The following data cover 7 point defects in crystals that contain indium. For each, the table gives the gap between filled and empty levels, outward shift of the neighbours and maximum atomic spin moment, calculated with r2SCAN+D4 in the unnamed code.

| crystal | crystal structure | defect | gap between filled and empty levels (eV) | mean outward shift of neighbours (Å) | max. spin moment of an atom (μB) |
|---|---|---|---|---|---|
| InAs | zinc blende | As vacancy, cell of 31 atoms | 0.0 | −0.3 | 0.0 |
| Ga3InS4 | P3m1 | Ga vacancy (site 1 of 3), cell of 31 atoms | 0.0 | 0.0 | 0.1 |
| In4AsPO10 | P1 | In vacancy (site 4 of 4), cell of 31 atoms | 0.2 | 0.1 | 0.1 |
| InGaZnO4 | Imma | Zn-on-In antisite, cell of 28 atoms | 0.0 | −0.1 | 0.1 |
| MgIn2O4 | spinel | Mg vacancy, cell of 27 atoms | 0.3 | 0.2 | 0.5 |
| AlGa3In2N6 | P3m1 | In vacancy (site 1 of 2), cell of 35 atoms | 0.2 | 0.0 | 0.6 |
| GaInN2 | R3m | In vacancy, cell of 27 atoms | 0.7 | 0.0 | 0.6 |

As a rule, crystals with a larger outward shift of the neighbours also have a larger gap between filled and empty levels, though the tendency is not strict. The In vacancy in In4AsPO10 and the In vacancy in GaInN2 show an exception. The outward shift of the neighbours is larger for the In vacancy in In4AsPO10 (0.1 Å, against 0.0 Å for the In vacancy in GaInN2), yet the gap between filled and empty levels of the In vacancy in In4AsPO10 is smaller: 0.2 eV against 0.7 eV. A mean outward shift of the neighbours of 0.1 Å is found for the 3 crystals that contain oxygen, against −0.1 Å for all other crystals in the table.